Band gap, volume per atom and Poisson's ratio of crystals that contain arsenic

Calculated band gap, volume per atom and Poisson's ratio for 9 crystals that contain arsenic follow. Method: r2SCAN, program: VASP.

```
crystal     structure  band gap (eV)  volume per atom (Å³)  Poisson's ratio
Sr2CaAsBr3     P4/mmm            1.8                 33.39             0.23
In2SbAs        Pmn2_1            0.0                 31.77             0.28
In4AsP3         I-42m            0.8                 26.40             0.28
GaInAs2          P3m1            0.2                 25.62             0.27
ThAs        CsCl type            0.0                 24.33             0.34
CdSnAs2          R-3m            0.0                 22.82             0.32
Si3As4          P-43m            0.7                 21.60             0.21
Al3SbAs2         Cmcm            0.0                 19.86             0.32
Al3As2N         I-4m2            0.7                 17.71             0.26
```

A larger band gap generally goes with a lower Poisson's ratio, though not in every case. In4AsP3 and GaInAs2 go against this tendency. In4AsP3 has the larger band gap (0.8 eV against 0.2 eV), yet its Poisson's ratio is higher: 0.28 against 0.27. ThAs has the highest Poisson's ratio, 0.34. Si3As4 has the lowest, 0.21.